Listed below are 6 point defects in crystals that contain molybdenum together with their density of states near the Fermi level, substitution energy and change in volume per atom, as obtained from calculations with LDA in Quantum ESPRESSO 7.5.

| crystal | crystal structure | defect | DOS within 0.4 eV of the Fermi level (states/eV per atom) | substitution energy (eV) | change in volume (%) |
|---|---|---|---|---|---|
| WMoB4 | R3m | Se-doped, cell of 24 atoms | 0.255 | 3.80 | 4.7 |
| MoP | WC type | Sb-doped, cell of 36 atoms | 0.392 | 3.01 | 2.0 |
| TaWMo3P5 | P3m1 | As-doped, cell of 40 atoms | 0.407 | 1.00 | 0.6 |
| MoSiC2 | P3m1 | As-doped, cell of 32 atoms | 0.384 | 0.73 | 2.9 |
| TiAl3Mo3 | R3 | V-doped, cell of 35 atoms | 0.770 | 0.10 | -0.6 |
| Mo | bcc | W-doped, cell of 32 atoms | 0.627 | -0.01 | 0.1 |

The crystals Se-doped WMoB4 and V-doped TiAl3Mo3 mark the two ends of the range in change in volume per atom, with 4.7 % and -0.6 %, respectively. In this table the order of the crystals by density of states near the Fermi level is precisely the reverse of their order by change in volume per atom.

Each defect is taken as neutral. The energies assume that atoms are exchanged with the pure elements.